For 14 crystals of space group Imma, net spin moment per atom and density were computed at the PBEsol level with VASP 6.6.1, as listed below.

| crystal | net moment per atom (μB) | density (g/cm³) |
|---|---|---|
| FePtB2 | 0.17 | 12.4 |
| CoRh | 0.95 | 11.1 |
| RuPbO3 | 0.18 | 9.8 |
| CoCu | 0.81 | 9.4 |
| FePdB2 | 0.19 | 8.6 |
| FeNiB2 | 0.18 | 7.3 |
| AlCoCu | 0.29 | 6.8 |
| AlCuSnO4 | 0.04 | 5.8 |
| CaRuO3 | 0.28 | 5.6 |
| CrFe2O4 | 0.32 | 5.4 |
| Cr2FeO4 | 0.57 | 5.3 |
| LiVCuO4 | 0.14 | 4.4 |
| CaVCrO4 | 0.14 | 4.2 |
| CaTi2S4 | 0.27 | 3.0 |

The net spin moment per atom ranges from 0.04 μB for AlCuSnO4 to 0.95 μB for CoRh. Sorting by density gives no recognizable pattern in net spin moment per atom. Going down the group, the net spin moment per atom follows no single direction: FeNiB2 0.18 μB, FePdB2 0.19 μB, FePtB2 0.17 μB. Mean net spin moment per atom: 0.68 μB for the 3 entries that contain cobalt, 0.23 μB for the rest.